For 9 films that contain cadmium, we calculated the surface energy and band gap with PBE in CP2K, and the results are gathered in the table below.

```json
[
  {"crystal": "CdO(001)", "crystal structure": "rock salt", "film": "12.0 Å", "surface energy (J/m²)": 0.5, "band gap (eV)": 0.00},
  {"crystal": "Li2MgCd(110)", "crystal structure": "Heusler", "film": "4.7 Å", "surface energy (J/m²)": 0.6, "band gap (eV)": 0.00},
  {"crystal": "LiCd(111)", "crystal structure": "Fd-3m", "film": "11.6 Å", "surface energy (J/m²)": 0.6, "band gap (eV)": 0.00},
  {"crystal": "Cd2Ni3Sn2(001)", "crystal structure": "C2/m", "film": "9.8 Å", "surface energy (J/m²)": 0.8, "band gap (eV)": 0.00},
  {"crystal": "Sc3Cd(0001)", "crystal structure": "P6_3/mmc", "film": "7.8 Å", "surface energy (J/m²)": 1.2, "band gap (eV)": 0.00},
  {"crystal": "Ti2Cd(110)", "crystal structure": "I4/mmm", "film": "6.1 Å", "surface energy (J/m²)": 1.6, "band gap (eV)": 0.00},
  {"crystal": "Cd5Te4Se(11-20)", "crystal structure": "R3m", "film": "6.9 Å", "surface energy (J/m²)": 0.2, "band gap (eV)": 1.46},
  {"crystal": "Cd5SeS4(11-20)", "crystal structure": "R3m", "film": "6.3 Å", "surface energy (J/m²)": 0.4, "band gap (eV)": 1.74},
  {"crystal": "CdF2(111)", "crystal structure": "fluorite", "film": "9.5 Å", "surface energy (J/m²)": 0.3, "band gap (eV)": 3.07}
]
```

Crystals with a larger band gap mostly have a lower surface energy, although this is a tendency rather than a strict rule. Compare Cd5SeS4(11-20) with Cd5Te4Se(11-20). Although the band gap of Cd5SeS4(11-20) (1.74 eV) is larger than that of Cd5Te4Se(11-20) (1.46 eV), the surface energy of Cd5SeS4(11-20) (0.4 J/m²) is higher than that of Cd5Te4Se(11-20) (0.2 J/m²). The highest surface energy in the table belongs to Ti2Cd(110) (1.6 J/m²). The lowest surface energy belongs to Cd5Te4Se(11-20) (0.2 J/m²).